## Density of states near the Fermi level and net spin moment per atom of crystals that contain copper

The table below lists the density of states near the Fermi level and net spin moment per atom of 7 crystals that contain copper, all calculated with PBEsol in SIESTA 5.4.2. The atomic positions and cell shapes come from an earlier relaxation with PBE.

| crystal | DOS within 0.2 eV of the Fermi level (states/eV per atom) | net moment per atom (μB) |
|---|---|---|
| Fe2Cu3Pt2 (I4/mmm) | 0.6 | 0.88 |
| CoNiCu (Imm2) | 1.2 | 0.77 |
| MnGaCu2Se4 (I-4) | 0.3 | 0.50 |
| CsCuCl3 (P6_3/mmc) | 0.9 | 0.20 |
| ZnCdCu2O4 (Cm) | 0.8 | 0.08 |
| Ti3Al2Cu (P2/m) | 1.1 | 0.00 |
| CdCu2SiO4 (P-3m1) | 0.4 | 0.00 |

The density of states near the Fermi level and the net spin moment per atom do not appear to be related in any clear way here.